## Calculated maximum atomic spin moment and distance to the site's neighbours of point defects in crystals that contain zinc

The maximum atomic spin moment and distance to the site's neighbours shown below were not measured but calculated, with HSE06 in the unnamed code, for 9 point defects in crystals that contain zinc.

```
crystal     crystal structure                      defect  max. spin moment of an atom (μB)  mean distance to neighbours (Å)
ZnAg2SiTe4                I-4                      20% Sb                             0.118                            2.858
ZrZnN2                   P3m1  Ge-doped, cell of 36 atoms                             0.266                            2.536
Mg2ZnSe2S              Cmc2_1  Sb-doped, cell of 48 atoms                             0.302                            2.751
ZnS                       R3m                       5% Sb                             0.314                            2.693
ZnO                  wurtzite  Au-doped, cell of 36 atoms                             0.369                            2.220
ZnTe              zinc blende   P-doped, cell of 32 atoms                             0.426                            2.782
ZnAg2SnS4               I-42m   V-doped, cell of 32 atoms                             1.079                            2.233
Cu2ZnSnS4               I-42m   W-doped, cell of 40 atoms                             1.180                            2.310
ZnAl2O4                spinel  Co-doped, cell of 28 atoms                             2.598                            1.956
```

If we sort the table by distance to the site's neighbours, ZnAg2SiTe4 with 20% Sb comes out on top with 2.858 Å, and Co-doped ZnAl2O4 sits at the bottom with 1.956 Å. As a rule of thumb for this table, a larger maximum atomic spin moment mostly comes with a smaller distance to the site's neighbours, even if not every pair of crystals follows it. An exception can be found in P-doped ZnTe and Ge-doped ZrZnN2. With 0.426 μB, P-doped ZnTe has a larger maximum atomic spin moment than Ge-doped ZrZnN2 with 0.266 μB, yet its distance to the site's neighbours (2.782 Å) is larger than the distance to the site's neighbours of Ge-doped ZrZnN2 (2.536 Å).